**Table of crystals of space group I-4 with their computed elastic constant C13, transverse speed of sound, volume per atom and elastic constant C11**

Each row is one of 12 crystals of space group I-4, and the columns give the elastic constant C13, transverse speed of sound, volume per atom and elastic constant C11. The numbers are calculated, using PBEsol as implemented in VASP 6.6.1.

```
crystal    C13 (GPa)  transverse speed of sound (km/s)  volume per atom (Å³)  C11 (GPa)
SiGe5N8       164.06                               4.4                  11.0     283.37
Ga2HgSe4       30.57                               1.8                  25.3      52.76
AlGaAg2S4      63.97                               2.2                  20.8      94.97
ZnGaInTe4      22.32                               1.8                  31.1      50.68
Al4InSb4P      43.13                               2.6                  28.1      89.92
Ge5SnN8       137.91                               3.8                  11.9     236.37
AlGaCdS4       34.58                               2.5                  22.1      61.61
TiSnS4         15.96                               1.8                  25.3      22.91
AlGaCdTe4      25.53                               1.8                  31.6      43.55
AlGaCdSe4      31.16                               2.0                  25.3      54.85
BBiO4          22.97                               1.4                  13.8      64.01
Al5As4P        56.85                               3.4                  22.4     120.78
```

Of all the crystals here, SiGe5N8 has the highest elastic constant C11, at 283.37 GPa, and TiSnS4 has the lowest, at 22.91 GPa. The elastic constant C13 and the elastic constant C11 mostly go up together here. Where the elastic constant C13 is higher, the elastic constant C11 is usually higher too. One pair that breaks the pattern is Ga2HgSe4 and BBiO4. The elastic constant C13 of Ga2HgSe4 is 30.57 GPa and that of BBiO4 is 22.97 GPa, yet the elastic constant C11 of Ga2HgSe4, 52.76 GPa, is lower than the 64.01 GPa of BBiO4.